## Survey of bismuth-doped crystals that contain germanium: substitution energy and change in volume per atom

For 13 bismuth-doped crystals that contain germanium, the substitution energy and change in volume per atom were calculated with PET-MAD-S 1.6, using UPET. The table collects the results.

| crystal | crystal structure | defect | substitution energy (eV) | change in volume (%) |
|---|---|---|---|---|
| BeGeAs2 | R3m | Bi-doped, cell of 28 atoms | 1.47 | 3.07 |
| Si2GeC | P3m1 | Bi-doped, cell of 36 atoms | 2.87 | 2.34 |
| PdIrGe | P4/nmm | Bi-doped, cell of 24 atoms | 1.46 | 2.96 |
| ThRu2Ge2 | I4/mmm | Bi-doped, cell of 25 atoms | 1.99 | 2.65 |
| SiGe2Sn3 | P3m1 | Bi-doped, cell of 24 atoms | 0.62 | 1.52 |
| Si5Ge3 | R3m | Bi-doped, cell of 32 atoms | 1.54 | 2.31 |
| Ge3TeSeS | Cm | Bi-doped, −1.5% biaxial strain in the (11-20) plane, cell of 24 atoms | 0.22 | 1.55 |
| SiGe3 | Cm | Bi-doped, cell of 36 atoms | 1.24 | 2.30 |
| Si2GeN4 | Imma | Bi-doped, cell of 28 atoms | 5.87 | 5.00 |
| SiGe | Imm2 | Bi-doped, cell of 32 atoms | 1.49 | 2.38 |
| Si4GeC5 | P3m1 | Bi-doped, cell of 40 atoms | 5.53 | 3.23 |
| SiGe4Sn3 | Cm | Bi-doped, cell of 32 atoms | 0.64 | 1.15 |
| Si5Ge | C2/m | Bi-doped, cell of 36 atoms | 1.36 | 1.76 |

The change in volume per atom and the substitution energy tend to rise together: a larger change in volume per atom usually comes with a higher substitution energy. Bi-doped BeGeAs2 and Bi-doped Si2GeC go against the tendency. With 3.07 % against 2.34 %, the change in volume per atom of Bi-doped BeGeAs2 is larger, while its substitution energy, 1.47 eV, is lower than that of Bi-doped Si2GeC, 2.87 eV. The change in volume per atom ranges from 1.15 % for Bi-doped SiGe4Sn3 to 5.00 % for Bi-doped Si2GeN4.